## Band gap, electron affinity and ionisation energy computed for films with (010) faces

For 9 films with (010) faces, the band gap, electron affinity and ionisation energy were calculated at the PBE level using CP2K 2026.2. The results are collected in the following table. These calculations start from structures relaxed with PBEsol.

```
crystal         crystal structure             film  band gap (eV)  electron affinity (eV)  ionisation energy (eV)
Ag2GeS3(010)               Cmc2_1           10.4 Å           0.96                   4.649                   5.613
SiGeO4(010)                    Pc            7.1 Å           3.01                   4.993                   8.003
La2MgTiO6(010)             P2_1/c            8.4 Å           3.07                   2.754                   5.820
HfSnO4(010)                P2_1/m            5.2 Å           1.78                   4.186                   5.968
SiGe(010)                    Imm2  7.9 Å, H-capped           1.21                   3.400                   4.609
Al3InAs4(010)                  Cm            8.2 Å           1.19                   3.984                   5.169
Si5Ge(010)                   Imm2  5.8 Å, H-capped           1.63                   3.128                   4.755
HfO2(010)                  P2_1/c           10.4 Å           1.89                   1.699                   3.591
GeSnTe2(010)                   Cm            4.3 Å           0.53                   3.950                   4.476
```

A higher ionisation energy mostly goes with a larger electron affinity in this table. Compare La2MgTiO6(010) and GeSnTe2(010): the ionisation energy is 5.820 eV for La2MgTiO6(010) and 4.476 eV for GeSnTe2(010), so La2MgTiO6(010) has the higher ionisation energy. Its electron affinity, however, is smaller: 2.754 eV against 3.950 eV. At one end of the ionisation energy range stands SiGeO4(010) with 8.003 eV. At the other end stands HfO2(010) with 3.591 eV.